### Band gaps across a set of crystals that contain germanium

These 9 crystals that contain germanium are listed with their band gaps, which we calculated with LAK in VASP. The crystal structures were relaxed beforehand with HSE06, a different method from the one used here. Mean atomic mass is read off the composition, so it is not a result of the runs.

```
crystal                mean atomic mass (u)  band gap (eV)
MgGeSb2 (I-42d)                        85.1            0.9
CdGeAsP (Cc)                           72.7            1.1
Cd4SiGe3As4P4 (P1)                     69.9            1.3
MgGeAs2 (I-42d)                        61.7            1.6
MgGeSbAs (I2_12_12_1)                  73.4            1.0
BaGeF6 (R-3m)                          40.5            7.1
ZrGeO4 (I4_1/a)                        38.0            4.9
ZnGeAs2 (I-42d)                        72.0            1.0
GeO2 (I-42d)                           34.9            4.7
```

- On the whole, the crystals with a higher mean atomic mass are the ones with a smaller band gap.
- The trend fails for BaGeF6 and GeO2. BaGeF6 leads in mean atomic mass, 40.5 u to 34.9 u, and yet its band gap of 7.1 eV is larger than the 4.7 eV of GeO2.
- The band gap spans from MgGeSb2, at 0.9 eV, to BaGeF6, at 7.1 eV.
- Split the table: the 5 crystals that contain arsenic average 1.2 eV in band gap, the remaining ones 4.4 eV.

These results do not settle whether every crystal here can be made. Some of them are only known on paper.